The table below lists the distance to the site's neighbours and substitution energy of 15 point defects in crystals that contain lead, which we calculate with PET-OMat-S in UPET.

```
crystal	crystal structure	defect	mean distance to neighbours (Å)	substitution energy (eV)
SiPbC2	P-4m2	Al-doped, cell of 32 atoms	2.0526	-3.0
Pb3TeSe2	C2/m	Na-doped, cell of 30 atoms	3.1470	-0.7
Ac2ZnPb	Heusler	Sr-doped, cell of 32 atoms	3.5301	-0.1
PbTiO3	I4/m	Sb-doped, cell of 40 atoms	2.3218	0.3
Pb5Se3S2	C2/m	Bi-doped, cell of 30 atoms	2.9501	0.7
Si5Ge6Pb	P3m1	Sb-doped, cell of 36 atoms	2.6275	0.7
Mg3Pb3SeS5	P3m1	Bi-doped, cell of 48 atoms	2.9278	0.8
SnPb3Se4	Pmn2_1	Sb-doped, cell of 32 atoms	3.0329	1.0
Pb6Te5Se	C2/m	As-doped, cell of 24 atoms	3.0458	1.0
PbSnS2	Pmmm	As-doped, cell of 24 atoms	2.9294	1.1
Pb4TeSeS2	R3m	As-doped, cell of 32 atoms	3.0119	1.4
PbSe	rock salt	As-doped, cell of 32 atoms	3.0165	1.4
SnPb2S3	P-3m1	Au-doped, cell of 24 atoms	2.8805	1.7
MgPbSe2	R-3m	Sb-doped, cell of 28 atoms	2.9023	2.4
Li2Ta2PbO7	I4/mmm	Cd-doped, cell of 24 atoms	2.2351	3.5
```

- We find no clear link between distance to the site's neighbours and substitution energy in these data.
- Of all crystals in the table, Sr-doped Ac2ZnPb has the largest distance to the site's neighbours (3.5301 Å) and Al-doped SiPbC2 the smallest (2.0526 Å).
- A mean distance to the site's neighbours of 3.0043 Å holds for the 8 crystals that contain selenium, against 2.6539 Å for the remaining ones.